## Band gaps of crystals that contain oxygen

We calculated the band gaps of 16 crystals that contain oxygen with PBEsol in the unnamed code. The results are collected in the table below. Unlike the other columns, the mean atomic mass is fixed by the formula and needs no calculation.

| crystal | structure | mean atomic mass (u) | band gap (eV) |
|---|---|---|---|
| TiO | NiAs type | 31.9 | 0.0 |
| VO2 | rutile | 27.6 | 0.0 |
| CoO | CsCl type | 37.5 | 0.0 |
| Ga2O | P-3m1 | 51.8 | 0.0 |
| Nb3O | Pm-3n | 73.7 | 0.0 |
| TbO2 | fluorite | 63.6 | 0.2 |
| ZnO | Cm | 40.7 | 0.7 |
| NaCoO2 | R-3m | 28.5 | 0.9 |
| In2O3 | R-3c | 55.5 | 1.1 |
| Hf3TiO8 | Pm-3m | 59.3 | 1.6 |
| TaAgO3 | R3c | 67.4 | 1.8 |
| TeO2 | Pbca | 53.2 | 2.1 |
| CeO2 | P4_2/mnm | 57.4 | 2.1 |
| Al2O3 | P-3m1 | 20.4 | 2.4 |
| NaIO3 | Pnma | 39.6 | 3.6 |
| Zr3SiO8 | Cmm2 | 35.8 | 3.9 |

For these crystals, the mean atomic mass and the band gap are not related in any obvious way.